The following table gives calculated lattice parameter c, minimum optical phonon frequency, mean nearest-neighbour distance and maximum zone-centre phonon frequency without LO shift for 7 crystals of space group P4/nmm. The calculations used rev-vdW-DF2 and were carried out in CP2K.

| crystal | c (Å) | min. optical phonon at Γ (cm⁻¹) | mean nearest-neighbour distance (Å) | max. phonon at Γ, no LO shift (cm⁻¹) |
|---|---|---|---|---|
| TaNbN | 7.9730 | 99 | 2.21 | 580.4 |
| TaMoN | 7.8043 | 113 | 2.18 | 601.3 |
| RbLiSe | 7.5480 | 67 | 2.94 | 369.8 |
| LiCdBi | 7.0290 | 39 | 3.01 | 303.9 |
| ZrAg | 6.6125 | 127 | 2.92 | 207.1 |
| TaAg | 6.1466 | 111 | 2.80 | 162.7 |
| WSe3 | 6.1390 | -74 | 2.36 | 328.2 |

The maximum zone-centre phonon frequency without LO shift spans a range from 162.7 cm⁻¹ for TaAg up to 601.3 cm⁻¹ for TaMoN. Sorting by lattice parameter c and by maximum zone-centre phonon frequency without LO shift gives broadly similar orders, since crystals with a larger lattice parameter c tend to have a higher maximum zone-centre phonon frequency without LO shift. ZrAg and WSe3 go against this tendency. The lattice parameter c of ZrAg (6.6125 Å) is larger than that of WSe3 (6.1390 Å), yet its maximum zone-centre phonon frequency without LO shift (207.1 cm⁻¹) is lower than the maximum zone-centre phonon frequency without LO shift of WSe3 (328.2 cm⁻¹). For the 3 crystals that contain tantalum, the mean maximum zone-centre phonon frequency without LO shift comes to 448.1 cm⁻¹. For all others it comes to 302.2 cm⁻¹. In the phonon table, a negative frequency stands for an imaginary one. When such a value appears, the structure is not stable in the form given and should not be treated as a stable result.